For 8 crystals of two elements, densities were calculated with VASP at the LDA level, and the results are collected below. The column of mean atomic masses follows from each formula and needs no calculation.

```json
[
  {"crystal": "C3N4", "structure": "R3m", "density (g/cm³)": 2.57, "mean atomic mass (u)": 13.15},
  {"crystal": "CaO", "structure": "CsCl type", "density (g/cm³)": 4.01, "mean atomic mass (u)": 28.04},
  {"crystal": "Be5Pd", "structure": "F-43m", "density (g/cm³)": 4.92, "mean atomic mass (u)": 25.25},
  {"crystal": "Ni2H", "structure": "CdI2 type", "density (g/cm³)": 8.91, "mean atomic mass (u)": 39.46},
  {"crystal": "ZnO", "structure": "P4_2/mnm", "density (g/cm³)": 5.67, "mean atomic mass (u)": 40.69},
  {"crystal": "BaPb", "structure": "rock salt", "density (g/cm³)": 6.65, "mean atomic mass (u)": 172.26},
  {"crystal": "AgI", "structure": "wurtzite", "density (g/cm³)": 6.10, "mean atomic mass (u)": 117.39},
  {"crystal": "YbAl3", "structure": "Cu3Au type", "density (g/cm³)": 5.92, "mean atomic mass (u)": 63.50}
]
```

- At 8.91 g/cm³, the density of Ni2H is the highest in the set, while C3N4 comes lowest with 2.57 g/cm³.
- Where the mean atomic mass is higher, the density is usually higher too.
- For AgI and Ni2H, things go the other way: AgI leads in mean atomic mass with 117.39 u against 39.46 u, but its density is lower, at 6.10 g/cm³ compared with 8.91 g/cm³.
- Since density is mean atomic mass divided by volume per atom, the larger volume per atom of AgI (31.94 Å³ against 7.35 Å³ for Ni2H) makes it the less dense of the two, despite its heavier atoms.

Usually, LDA underestimates volumes slightly compared with measurements, so the densities come out slightly high.